For 11 single layers that contain chlorine, the electron affinity, band gap and mean nearest-neighbour distance were calculated with LDA in VASP and are given in the table.

```
crystal,electron affinity (eV),band gap (eV),mean nearest-neighbour distance (Å)
ZnCl2,3.2,4.60,2.42
Cd2Br3Cl,4.0,3.31,2.69
Cd2I2BrCl,4.1,2.33,2.76
MgCl2,2.3,6.05,2.47
CrCl3,5.0,1.41,2.30
Cd2I3Cl,4.3,2.10,2.82
NiCl2,5.7,0.56,2.32
ZrHfN2Cl2,4.7,2.08,2.30
CdCl2,4.1,3.94,2.60
CrClO,5.0,0.43,2.06
HgCl2,5.3,2.41,2.48
```

The electron affinity ranges from 2.3 eV for MgCl2 to 5.7 eV for NiCl2. The band gap mostly decreases as the electron affinity increases. This does not hold for HgCl2 and ZrHfN2Cl2. The electron affinity of HgCl2 is larger, 5.3 eV against 4.7 eV, while its band gap is larger, 2.41 eV against 2.08 eV.